## Calculated electron affinity, ionisation energy, mean nearest-neighbour distance and effective hole mass of single layers that contain sulfur

The table lists the electron affinity, ionisation energy, mean nearest-neighbour distance and effective hole mass of 7 single layers that contain sulfur, as calculated at the rev-vdW-DF2 level with Quantum ESPRESSO.

| crystal | electron affinity (eV) | ionisation energy (eV) | mean nearest-neighbour distance (Å) | hole mass (mₑ) |
|---|---|---|---|---|
| Sc2Ge2S5 | 5.197 | 6.275 | 2.5968 | 1.2 |
| PtSnS4 | 5.092 | 6.261 | 2.4351 | 0.5 |
| MoS2 | 4.416 | 6.160 | 2.4084 | 0.6 |
| ZrSeS | 5.387 | 6.054 | 2.6070 | 0.2 |
| WS2 | 4.037 | 5.922 | 2.4161 | 0.4 |
| GeS | 3.523 | 5.140 | 2.4170 | 0.3 |
| Ge4TeSeS2 | 3.516 | 4.677 | 2.5171 | 0.4 |

A tendency is observed for the effective hole mass to be larger where the ionisation energy is higher. ZrSeS goes against this: its ionisation energy is higher than that of Ge4TeSeS2 (6.054 eV against 4.677 eV), yet its effective hole mass is smaller (0.2 mₑ against 0.4 mₑ).